# A table of density of states near the Fermi level and volume per atom for crystals that contain zinc

This table gathers calculated values of density of states near the Fermi level and volume per atom for 8 crystals that contain zinc. The calculations used PBE and were run in CP2K. Mean atomic masses are taken from the chemical formulas rather than from the calculations.

```
crystal,structure,mean atomic mass (u),DOS within 0.2 eV of the Fermi level (states/eV per atom),volume per atom (Å³)
ZnNi,CsCl type,62.04,0.604,12.204
Sc2ZnPt,Heusler,87.59,0.567,18.226
TiZnSbN,P3m1,62.25,0.567,17.963
ZnAu2Sb2,I4/mmm,140.57,0.542,23.608
ZnRh2Ge3,Fmm2,81.52,0.470,16.214
LiZnAl,P4mm,33.10,0.364,17.256
ZnHg,R-3m,132.99,0.333,21.438
Li2ZnAg4Pb,R-3m,89.74,0.275,18.060
```

As a general tendency, the mean atomic mass is higher in crystals whose volume per atom is larger. The trend does not hold for Sc2ZnPt and Li2ZnAg4Pb. Although Sc2ZnPt has the larger volume per atom (18.226 Å³ versus 18.060 Å³), its mean atomic mass of 87.59 u is lower than the 89.74 u of Li2ZnAg4Pb. Among these crystals, ZnAu2Sb2 has the largest volume per atom (23.608 Å³) and ZnNi the smallest (12.204 Å³).

Calculations with PBE typically overestimate volumes slightly, so the densities are slightly underestimated.